Listed below are 9 crystals that contain carbon together with their effective hole mass, minimum direct gap, mean nearest-neighbour distance and density. The values come from r2SCAN calculations performed in VASP 6.6.1.

```
crystal     structure  hole mass (mₑ)  minimum direct gap (eV)  mean nearest-neighbour distance (Å)  density (g/cm³)
Si11C              C2            0.25                     0.58                                 2.17            2.455
Li2As2C        I4/mmm            0.28                     0.98                                 2.13            2.162
SrP2C            R-3m            0.30                     1.17                                 2.01            2.175
Si5Ge2SnC4         R3            0.40                     0.96                                 2.01            4.364
Si2SnC3        P6_3mc            0.56                     2.83                                 1.92            4.798
TiSiC2          P-4m2            1.23                     0.82                                 1.94            3.532
Cd4CCl4        I4/mmm            1.44                     1.35                                 2.59            5.731
CdCO3            R-3c            1.69                     4.35                                 1.49            4.944
Cd4CF4         I4/mmm            1.75                     2.15                                 2.28            7.282
```

Taken as a whole, the entries with a higher density also show a larger effective hole mass in most cases. The trend does not hold for Si11C and Li2As2C. Although the density of Si11C is higher (2.455 g/cm³ compared with 2.162 g/cm³), its effective hole mass of 0.25 mₑ is smaller than the 0.28 mₑ of Li2As2C. The densities range from 2.162 g/cm³ for Li2As2C to 7.282 g/cm³ for Cd4CF4.